Volume per atom, density and formation energy for a set of crystals that contain niobium

The following values of volume per atom, density and formation energy were calculated for 10 crystals that contain niobium with PBEsol, using VASP. The column of mean atomic mass follows from composition alone.

```
crystal        structure  volume per atom (Å³)  density (g/cm³)  mean atomic mass (u)  formation energy (eV/atom)
NbAl5               R-3c                 16.06              3.9                    38                     −0.2449
TiNbV2O8            Cmm2                 10.39              4.9                    31                     −2.7116
Ca2NbSnO6         P4/mmm                 12.93              5.0                    39                     −2.4955
TiNbO4            I4_1/a                 10.10              5.6                    34                     −2.8161
Nb4Al3C6        P6_3/mmc                 11.05              6.1                    40                     −0.3877
Nb3RuO8              R-3                 10.30              6.8                    42                     −2.1903
Ti2TaNbCu2Ru2       Pmmm                 14.64              9.9                    87                     −0.2031
Hf2Nb2RuN5           R3m                 10.62             11.2                    71                     −1.2153
Hf2TaNbC4           Pmmm                 12.25             11.5                    85                      0.0803
Nb2Re               Fmmm                 16.35             12.6                   124                     −0.1374
```

As a rule, though with exceptions, the crystals with a higher density also have a higher mean atomic mass. The tendency does not hold for TiNbV2O8 and NbAl5. Although TiNbV2O8 has the higher density, 4.9 g/cm³ compared with 3.9 g/cm³, its mean atomic mass of 31 u is lower than the 38 u of NbAl5. The lower density of NbAl5 compared with TiNbV2O8, despite its heavier atoms, follows from the larger volume per atom: 16.06 Å³ for NbAl5 and 10.39 Å³ for TiNbV2O8. Crystals that contain oxygen, 4 in number, average a density of 5.6 g/cm³. The rest average 9.2 g/cm³. The highest density in the table belongs to Nb2Re, at 12.6 g/cm³. The lowest density belongs to NbAl5, at 3.9 g/cm³.